So what we're looking at is lattice parameter a, elastic constant C44 and Young's modulus for 12 crystals of space group F-43m, all calculated with HSE06 in the unnamed code.

<table>
<tr><th>crystal</th><th>a (Å)</th><th>C44 (GPa)</th><th>Young's modulus (GPa)</th></tr>
<tr><td>ZrHfAl4</td><td>7.472</td><td>97.90</td><td>241.3</td></tr>
<tr><td>HfTiAl4</td><td>7.347</td><td>95.95</td><td>239.0</td></tr>
<tr><td>HfTaAl4</td><td>7.319</td><td>88.79</td><td>236.5</td></tr>
<tr><td>NbWMo2</td><td>6.350</td><td>93.55</td><td>309.1</td></tr>
<tr><td>TiNbMo2</td><td>6.349</td><td>33.99</td><td>141.2</td></tr>
<tr><td>NbRuMo2</td><td>6.270</td><td>102.26</td><td>303.0</td></tr>
<tr><td>NbVMo2</td><td>6.252</td><td>21.46</td><td>129.4</td></tr>
<tr><td>ZrMnIrGe</td><td>6.186</td><td>107.79</td><td>272.5</td></tr>
<tr><td>HfMnIrGe</td><td>6.163</td><td>110.06</td><td>280.5</td></tr>
<tr><td>TiMnIrGe</td><td>5.959</td><td>145.46</td><td>348.0</td></tr>
<tr><td>MnCoRhGe</td><td>5.945</td><td>104.18</td><td>198.4</td></tr>
<tr><td>Fe2PtSi</td><td>5.906</td><td>73.62</td><td>176.3</td></tr>
</table>

- There's a tendency here. Where the elastic constant C44 is higher, the Young's modulus is usually higher as well.
- If you compare MnCoRhGe with NbWMo2, it goes against the trend. MnCoRhGe has the higher elastic constant C44 (104.18 GPa against 93.55 GPa), and still its Young's modulus (198.4 GPa) is lower than that of NbWMo2 (309.1 GPa).
- We can write down one more exception with ZrMnIrGe and NbRuMo2. The elastic constant C44 is higher for ZrMnIrGe, 107.79 GPa compared with 102.26 GPa for NbRuMo2. For Young's modulus, though, the value of ZrMnIrGe, 272.5 GPa, is lower than the value of NbRuMo2, 303.0 GPa.